# A table of point defects in crystals that contain boron and their outward shift of the neighbours, defect formation energy and maximum shift of a host atom

Below are calculated outward shift of the neighbours, defect formation energy and maximum shift of a host atom for 14 point defects in crystals that contain boron. The calculations used LDA and ran in VASP.

```
crystal,crystal structure,defect,mean outward shift of neighbours (Å),defect formation energy (eV),max. shift of a host atom (Å)
AlB3As2P2,R3m,"Al vacancy, cell of 31 atoms",-0.3,1.47,0.37
InBP2,R3m,"B-on-P antisite (3-fold site), cell of 28 atoms",-0.2,1.87,0.38
B2PN,R3m,"B-on-P antisite, cell of 28 atoms",-0.1,0.69,0.16
AlRe2B2,Cmmm,"B vacancy, cell of 24 atoms",-0.1,-0.77,0.10
Ru2B3,P6_3/mmc,"Ru vacancy, cell of 39 atoms",-0.1,3.14,0.11
BP,wurtzite,"B vacancy, cell of 35 atoms",0.0,3.71,0.04
LuNi2B2C,I4/mmm,"C vacancy, cell of 29 atoms",0.0,0.91,0.07
NbReB4,P-6m2,"B vacancy (site 1 of 6), cell of 47 atoms",0.1,2.33,0.10
LaB4C2,P4/mmm,"B-on-C antisite, cell of 28 atoms",0.1,-2.31,0.10
Mo2BC,R-3m,"B vacancy, cell of 27 atoms",0.1,-0.05,0.11
Al5BP2N4,P3m1,"Al-on-P antisite (3-fold site), cell of 36 atoms",0.1,2.47,0.23
AlBAs2,R3m,"As-on-Al antisite, cell of 28 atoms",0.1,2.06,0.23
MgB2,P6/mmm,"B vacancy, cell of 23 atoms",0.3,1.93,0.31
GaB2AsN2,Cm,"B vacancy (2-fold site), cell of 35 atoms",0.4,0.74,0.46
```

The outward shift of the neighbours and the maximum shift of a host atom vary here without a clear connection. Split the table in two. The 3 crystals that contain arsenic average 0.35 Å in maximum shift of a host atom, the rest 0.16 Å.

Each defect is neutral. Its energy is given for atoms exchanged with the pure elements.